**Density, density of states near the Fermi level and mean nearest-neighbour distance of crystals that contain germanium, as calculated**

What you see in the table are the density, density of states near the Fermi level and mean nearest-neighbour distance of 11 crystals that contain germanium, calculated with r2SCAN using VASP 6.6.1.

```
crystal            density (g/cm³)  DOS within 0.2 eV of the Fermi level (states/eV per atom)  mean nearest-neighbour distance (Å)
HfW2Si3Ge3 (I4mm)           10.432                                                      0.218                               2.6569
Ni3PtSiGe3 (Pm)              9.304                                                      0.314                               2.3551
InNi4Ge3 (Im-3m)             8.859                                                      0.453                               2.5849
TiPdGe (P-62m)               8.065                                                      0.494                               2.5629
NbGe (rock salt)             7.565                                                      0.700                               2.6289
ScRuGe (P-62m)               7.492                                                      0.259                               2.5989
Mg2AuGe (F-43m)              7.152                                                      0.490                               2.8843
Ge3SnPb2 (I-4m2)             6.706                                                      0.103                               2.7092
TiVSi2Ge2 (F222)             5.871                                                      0.322                               2.5364
Nb2VSi5Ge (I4mm)             5.786                                                      0.324                               2.6262
ZrTiSi3Ge (C2)               5.191                                                      0.337                               2.6184
```

The density and the mean nearest-neighbour distance seem unrelated for these crystals, at least in any way the table makes clear. Averaged over the 3 crystals that contain titanium, the density is 6.376 g/cm³. Over the remaining crystals it is 7.912 g/cm³. The density spans from 5.191 g/cm³ for ZrTiSi3Ge up to 10.432 g/cm³ for HfW2Si3Ge3.